We calculated the band gap and density of 12 crystals that contain sulfur with PBE, using GPAW. The results are given in the table.

```
crystal     structure  band gap (eV)  density (g/cm³)
InPS3            Immm           1.47            3.069
Na2Ga2SeS3         Pm           0.00            3.290
BaZrS3       P6_3/mmc           0.00            4.165
Ge4SeS3           R3m           0.35            4.454
Ge2BiSb3S8       C222           0.00            4.841
GeSnSeS            Pm           0.25            5.156
Cd6Te2SeS3       P3m1           0.00            5.156
Cd2HgS3          Imm2           0.51            5.490
BePbS2           R-3m           0.00            6.187
TaInS2       P6_3/mmc           0.00            6.957
SnPb4SeS4        Imm2           0.18            7.054
Ta3S4            C2/m           0.00            9.091
```

The highest density in the table is that of Ta3S4, 9.091 g/cm³. The lowest is that of InPS3, 3.069 g/cm³. We find no clear link between the density and the band gap here. Band gaps calculated with PBE are usually smaller than measured ones. Some of these crystals exist only on paper. The calculations do not show whether all of them can be made.